## Formation energy, density, volume per atom and maximum atomic spin moment of crystals that contain vanadium

Listed here are 9 crystals that contain vanadium together with their formation energy, density, volume per atom and maximum atomic spin moment. The values come from PBE calculations run in VASP 6.6.1. PBE tends to overestimate volumes slightly, and the densities are correspondingly slightly low.

| crystal | structure | formation energy (eV/atom) | density (g/cm³) | volume per atom (Å³) | max. spin moment of an atom (μB) |
|---|---|---|---|---|---|
| Ti3V2Si3 | P6_3/mcm | −0.752 | 4.75 | 14.4 | 0.00 |
| HfNbV2O8 | C2/m | −2.698 | 6.14 | 11.3 | 1.43 |
| Zr2HfVO8 | Pmm2 | −3.073 | 6.81 | 11.0 | 1.06 |
| VCo2Sn | Heusler | −0.084 | 8.76 | 13.6 | 1.05 |
| VWSb2 | P-6m2 | 0.358 | 10.17 | 19.5 | 0.43 |
| NbVMo2O10 | P4mm | −2.227 | 4.03 | 14.6 | 0.55 |
| Ca2VFeO6 | P4/mmm | −2.376 | 4.31 | 10.9 | 2.64 |
| TaNbVMoO8 | Cmm2 | −2.355 | 6.55 | 11.6 | 1.80 |
| Nb2VN3 | Immm | −0.991 | 7.55 | 10.2 | 1.22 |

Of all entries, Nb2VN3 shows the smallest volume per atom, 10.2 Å³, while VWSb2 shows the largest, 19.5 Å³. Crystals with a larger maximum atomic spin moment tend to have a smaller volume per atom. One exception is TaNbVMoO8. Its maximum atomic spin moment of 1.80 μB is larger than the 1.06 μB of Zr2HfVO8, but its volume per atom, 11.6 Å³, is larger than that of Zr2HfVO8, 11.0 Å³. On average, the volume per atom is 11.9 Å³ for the 5 crystals that contain oxygen, and 14.4 Å³ for the rest.